Maximum zone-centre phonon frequency without LO shift and longitudinal speed of sound of crystals of space group P2/m

I calculated the maximum zone-centre phonon frequency without LO shift and longitudinal speed of sound of 13 crystals of space group P2/m with SevenNet-0, running SevenNet 0.13.0, and set out the values in the table below. The mean atomic mass in the table is not a result of the calculations. It follows directly from the chemical formula.

\begin{tabular}{lrrr}
\hline
crystal & mean atomic mass (u) & max. phonon at Γ, no LO shift (cm⁻¹) & longitudinal speed of sound (km/s) \\
\hline
TaNb3O8 & 49.0 & 599.7 & 6.572 \\
ScInO3 & 41.6 & 580.2 & 5.570 \\
TaNb3S8 & 59.7 & 423.4 & 3.968 \\
Al5CoCu3 & 42.7 & 390.9 & 5.157 \\
MnFeNiPt & 91.1 & 265.3 & 4.688 \\
CoNi2Pt & 92.8 & 262.0 & 5.128 \\
Mg2ZnCd3Se6 & 77.1 & 260.0 & 3.146 \\
Co3Ni4Ag & 64.9 & 256.7 & 5.397 \\
TaNb3Se8 & 91.0 & 253.3 & 3.803 \\
TiTaW2 & 149.1 & 234.4 & 4.225 \\
Cu2AgPt & 107.5 & 222.7 & 4.087 \\
TaW2Mo & 161.1 & 183.9 & 4.460 \\
Sn4Pb2Te3Se3 & 125.7 & 150.4 & 3.030 \\
\hline
\end{tabular}

By and large, mean atomic mass and maximum zone-centre phonon frequency without LO shift run against each other in this table. A counterexample: MnFeNiPt (mean atomic mass 91.1 u, maximum zone-centre phonon frequency without LO shift 265.3 cm⁻¹) and Co3Ni4Ag (mean atomic mass 64.9 u, maximum zone-centre phonon frequency without LO shift 256.7 cm⁻¹). The mean atomic mass of MnFeNiPt is higher, yet its maximum zone-centre phonon frequency without LO shift is higher. Of the crystals in the table, TaNb3O8 has the highest maximum zone-centre phonon frequency without LO shift, 599.7 cm⁻¹, and Sn4Pb2Te3Se3 the lowest, 150.4 cm⁻¹.